### Results for crystals of space group I4/mmm that contain oxygen: formation energy and band gap

The values in the table come from PBE calculations in Quantum ESPRESSO and give the formation energy and band gap of 8 crystals of space group I4/mmm that contain oxygen.

| crystal | formation energy (eV/atom) | band gap (eV) |
|---|---|---|
| Pb4Sb2O | −0.233 | 0.0 |
| TiHg2O4 | −1.231 | 0.0 |
| Sr4Fe2NiPtO12 | −1.724 | 0.0 |
| Mg3Zn2O5 | −2.123 | 2.1 |
| Ba4CdO5 | −2.158 | 1.7 |
| Ba4CaO5 | −2.530 | 2.2 |
| La2CuO4 | −2.620 | 0.0 |
| La2BiO2 | −2.675 | 0.0 |

The table shows no clear relation between the band gap and the formation energy. The formation energy ranges from −2.675 eV/atom for La2BiO2 to −0.233 eV/atom for Pb4Sb2O.